### Crystals that contain oxygen compared by mean nearest-neighbour distance and density

The following table collects calculated mean nearest-neighbour distance and density for 10 crystals that contain oxygen. We obtain them with PBE+U in VASP 6.6.1. The formula alone fixes the mean atomic mass, so this column does not depend on the calculations.

| crystal | mean nearest-neighbour distance (Å) | mean atomic mass (u) | density (g/cm³) |
|---|---|---|---|
| TiSiO4 (P2) | 1.69 | 23.32 | 2.313 |
| CaV2O6 (Fm-3m) | 1.96 | 26.44 | 3.746 |
| CaCuSO (Pmmm) | 2.27 | 37.92 | 3.788 |
| GaFe2O4 (spinel) | 1.95 | 35.06 | 5.369 |
| BaCeO2F2 (R3m) | 2.37 | 57.91 | 5.639 |
| ZrTiSn2O6 (Fm-3m) | 2.17 | 47.25 | 5.818 |
| CoSbO3 (R3) | 2.06 | 45.74 | 6.201 |
| Ni3O4 (Fd-3m) | 1.89 | 34.30 | 6.229 |
| SrSn2PbO6 (Pmm2) | 2.17 | 62.82 | 7.395 |
| ZrTiPb2O6 (P4/mmm) | 2.18 | 64.95 | 7.869 |

Crystals with a higher mean atomic mass mostly have a larger mean nearest-neighbour distance as well. SrSn2PbO6 runs against this tendency: its mean atomic mass is higher than that of CaCuSO (62.82 u against 37.92 u), yet its mean nearest-neighbour distance is smaller (2.17 Å against 2.27 Å). The mean nearest-neighbour distance ranges from 1.69 Å for TiSiO4 to 2.37 Å for BaCeO2F2.